## Crystals of space group P-4: mean nearest-neighbour distance and formation energy

I calculated the mean nearest-neighbour distance and formation energy of 8 crystals of space group P-4 with r2SCAN in VASP 6.6.1, and the table below lists the results. Mean atomic masses follow from the formulas alone.

```
crystal     mean nearest-neighbour distance (Å)  formation energy (eV/atom)  mean atomic mass (u)
V2WMoO10                                   1.73                       -2.38                  38.7
Zn4Si3GeN8                                 1.83                       -0.84                  33.2
Ti3Si5C8                                   1.92                       -0.23                  23.8
Hf3Si5C8                                   1.95                       -0.20                  48.2
GaCuSeS                                    2.33                       -0.64                  61.1
AlCuTeS                                    2.41                       -0.65                  62.5
MgGeAsP                                    2.42                       -0.38                  50.7
ZnSnSbAs                                   2.58                       -0.16                  95.2
```

- Where the mean nearest-neighbour distance is larger, the mean atomic mass is usually higher too. The rule is not strict.
- Ti3Si5C8 and V2WMoO10 do not fit the trend: mean nearest-neighbour distance 1.92 Å against 1.73 Å, yet mean atomic mass 23.8 u against 38.7 u, so the mean atomic mass of Ti3Si5C8 is lower.
- The mean nearest-neighbour distance of ZnSnSbAs, 2.58 Å, is the largest mean nearest-neighbour distance here, while that of V2WMoO10, 1.73 Å, is the smallest mean nearest-neighbour distance.